# Computed distance to the site's neighbours, substitution energy and change in volume per atom for hafnium-doped crystals

The following table gives calculated values for 14 hafnium-doped crystals. The distance to the site's neighbours, substitution energy and change in volume per atom were computed with PET-MAD-S 1.6, and all runs were performed with UPET.

```
crystal,crystal structure,defect,mean distance to neighbours (Å),substitution energy (eV),change in volume (%)
TiCuSb,P6_3/mmc,"Hf-doped, cell of 36 atoms",3.021,0.0,1.24
YIr2Si2,P4/nmm,"Hf-doped, cell of 30 atoms",3.131,1.2,-1.12
TaAs,I4_1md,"Hf-doped, cell of 36 atoms",2.654,-0.9,0.60
Ti2In5,P4/mbm,"Hf-doped, cell of 28 atoms",3.051,0.0,1.17
Zr5Te4,I4/m,"Hf-doped, cell of 27 atoms",2.988,0.5,-0.38
Ta2W2CN3,Cmm2,"Hf-doped, cell of 32 atoms",2.257,-3.1,0.90
CaPt2,cubic Laves,"Hf-doped, cell of 24 atoms",3.165,0.8,-1.46
Ba2ZrTaO6,Fm-3m,"Hf-doped, cell of 40 atoms",2.102,-0.2,-0.26
TiC,rock salt,"Hf-doped, cell of 32 atoms",2.231,0.1,1.28
YSc2InN4,I-4m2,"Hf-doped, cell of 32 atoms",2.248,-0.2,0.28
ZrC,rock salt,"Hf-doped, cell of 32 atoms",2.348,-0.2,-0.32
LaTe,rock salt,"Hf-doped, cell of 32 atoms",3.028,3.3,-1.85
Ti3WO8,Cmmm,"Hf-doped, cell of 24 atoms",2.077,-1.1,2.42
La2Bi,I4/mmm,"Hf-doped, cell of 30 atoms",3.209,2.5,-2.48
```

A larger distance to the site's neighbours is, for the most part, accompanied by a higher substitution energy. This does not hold for Hf-doped TaAs and Hf-doped TiC. The distance to the site's neighbours is 2.654 Å for Hf-doped TaAs and 2.231 Å for Hf-doped TiC, while the substitution energy is -0.9 eV and 0.1 eV, so the substitution energy of Hf-doped TaAs is lower. The largest distance to the site's neighbours in the table belongs to Hf-doped La2Bi (3.209 Å), the smallest to Hf-doped Ti3WO8 (2.077 Å).